**Table of mean nearest-neighbour distance, density of states near the Fermi level, work function and surface energy for films with (010) faces**

The following table covers 15 films with (010) faces. The mean nearest-neighbour distance, density of states near the Fermi level, work function and surface energy given there were calculated in GPAW with PBEsol.

| crystal | crystal structure | film | mean nearest-neighbour distance (Å) | DOS within 0.2 eV of the Fermi level (states/eV per atom) | work function (eV) | surface energy (J/m²) |
|---|---|---|---|---|---|---|
| In2Sn(010) | C2/m | 6.7 Å | 3.152 | 0.51 | 4.1 | 0.4 |
| TiTaAl4(010) | Amm2 | 5.8 Å | 2.740 | 0.62 | 4.4 | 2.0 |
| Ca2Cu(010) | Pnma | 4.1 Å | 2.672 | 0.78 | 2.8 | 0.7 |
| TiMo(010) | Cmmm | 9.2 Å | 2.645 | 1.13 | 4.7 | 2.4 |
| NbWSi3Ge(010) | Amm2 | 9.2 Å | 2.588 | 0.58 | 4.3 | 2.3 |
| TaWSi4(010) | Cmmm | 4.0 Å | 2.518 | 1.09 | 4.5 | 2.5 |
| CrMo(010) | Cmmm | 10.7 Å | 2.508 | 0.96 | 4.7 | 3.1 |
| TiMoSi2(010) | P-6m2 | 7.3 Å | 2.508 | 0.80 | 3.8 | 2.3 |
| PdSe2(010) | Pa-3 | 6.3 Å | 2.464 | 0.26 | 5.0 | 0.3 |
| Ni2Ge(010) | Pnma | 5.7 Å | 2.360 | 0.66 | 4.9 | 1.8 |
| WP2(010) | Cmc2_1 | 22.3 Å | 2.273 | 0.29 | 5.0 | 1.7 |
| Si6GeC(010) | Cm | 7.3 Å | 2.112 | 0.24 | 4.9 | 1.3 |
| Ta2VC3(010) | Immm | 4.4 Å | 2.094 | 0.42 | 3.6 | 1.9 |
| NbVC(010) | P2_1/m | 4.5 Å | 2.020 | 0.87 | 3.6 | 3.3 |
| TiNbO4(010) | Cmmm | 13.5 Å | 1.943 | 0.57 | 4.4 | 0.6 |

The highest density of states near the Fermi level belongs to TiMo(010) (1.13 states/eV per atom), and the lowest density of states near the Fermi level to Si6GeC(010) (0.24 states/eV per atom). The surface energy and the density of states near the Fermi level tend to rise together: crystals with a higher surface energy mostly show a higher density of states near the Fermi level. An exception can be seen in Ta2VC3(010), whose surface energy (1.9 J/m²) is higher than that of Ca2Cu(010) (0.7 J/m²), while its density of states near the Fermi level (0.42 states/eV per atom) is lower than that of Ca2Cu(010) (0.78 states/eV per atom). Of the crystals in the table, 3 contain molybdenum. Their mean density of states near the Fermi level is 0.96 states/eV per atom, while that of the others is 0.57 states/eV per atom.